### Computed formation energy, volume per atom, density and density of states near the Fermi level of crystals that contain silicon

What you see in the table are the formation energy, volume per atom, density and density of states near the Fermi level of 12 crystals that contain silicon, calculated with r2SCAN+SOC using the unnamed plane-wave code. Calculations like these do not tell us whether all of these crystals can be made, and some exist only on paper.

```
crystal     structure  formation energy (eV/atom)  volume per atom (Å³)  density (g/cm³)  DOS within 0.2 eV of the Fermi level (states/eV per atom)
V5Si             Cmmm                     -0.2835                13.015             6.01                                                      0.838
NbMoSi           Fmmm                     -0.4569                15.299             7.85                                                      0.796
Th3Si2         P4/mbm                     -0.6988                25.666             9.73                                                      0.772
ZrTa3Si2         Fmm2                     -0.6407                16.705            11.44                                                      0.555
ThSi             Pnma                     -0.7376                24.324             8.88                                                      0.550
Ta3NbSi2         Fmm2                     -0.6272                16.072            11.91                                                      0.461
TaSiC2          P-6m2                      0.2495                11.783             8.21                                                      0.385
ZrTiSi2Ge2       F222                     -0.4481                16.186             5.82                                                      0.340
TiNbSi2Ge2       F222                     -0.4298                15.139             6.26                                                      0.268
TaMo2SiC4        P3m1                      0.1377                12.513             7.45                                                      0.248
YCu2Si2        I4/mmm                     -0.6408                15.575             5.80                                                      0.223
WMoSi4         P4/mmm                     -0.3801                13.381             8.11                                                      0.070
```

If you scan the volume per atom column, the top value belongs to Th3Si2 with 25.666 Å³ and the bottom value to TaSiC2 with 11.783 Å³. In general, a larger volume per atom comes with a lower formation energy in this table, with some exceptions. Not every pair fits. For ZrTiSi2Ge2 the volume per atom is 16.186 Å³ and for YCu2Si2 it is 15.575 Å³, so ZrTiSi2Ge2 is ahead there. Its formation energy, however, is higher: -0.4481 eV/atom for ZrTiSi2Ge2, -0.6408 eV/atom for YCu2Si2.